# Computed maximum atomic spin moment and maximum gap near the Fermi level of point defects in crystals that contain aluminium

The maximum atomic spin moment and maximum gap near the Fermi level shown in the table for 9 point defects in crystals that contain aluminium are not measured but computed, using RPBE as implemented in SIESTA 5.4.2. The structures used here were not relaxed with the same method but had been relaxed beforehand with PBEsol.

```
crystal     crystal structure                                               defect  max. spin moment of an atom (μB)  max. gap near the Fermi level (eV)
Li2AlGaO4              C222_1                                               25% Ti                             0.714                               4.039
GaAlN2                   P3m1           Al vacancy (site 2 of 2), cell of 31 atoms                             0.700                               1.517
Al3InO6                    Cm           Al vacancy (site 1 of 3), cell of 29 atoms                             0.679                               2.744
Al2O3                    R-3c                     H interstitial, cell of 41 atoms                             0.420                               2.499
ScAl5N6                    Cm                           Si-doped, cell of 36 atoms                             0.371                               1.888
ScAl3Ga2N6                 Cm            N vacancy (site 3 of 6), cell of 35 atoms                             0.310                               1.559
Al5GaN6                  P31m                                               20% Cd                             0.231                               2.463
AlInP2                  P-4m2                          P vacancy, cell of 31 atoms                             0.230                               1.061
Al2InP3                  Imm2  P vacancy (next to 2 Al and 2 In), cell of 29 atoms                             0.201                               0.932
```

If we order the crystals by maximum gap near the Fermi level, we see that those with a larger maximum gap near the Fermi level mostly also have a larger maximum atomic spin moment, though not in every case. Al5GaN6 with 20% Cd and the Al vacancy in GaAlN2 run against this tendency. Al5GaN6 with 20% Cd has the larger maximum gap near the Fermi level (2.463 eV against 1.517 eV), while its maximum atomic spin moment of 0.231 μB is smaller than the 0.700 μB of the Al vacancy in GaAlN2. Li2AlGaO4 with 25% Ti stands out with a maximum atomic spin moment of 0.714 μB, the largest in the table, while the maximum atomic spin moment of the P vacancy in Al2InP3, at 0.201 μB, is the smallest. If we separate out the 3 crystals that contain oxygen, their mean maximum atomic spin moment is 0.604 μB, while the others average 0.341 μB.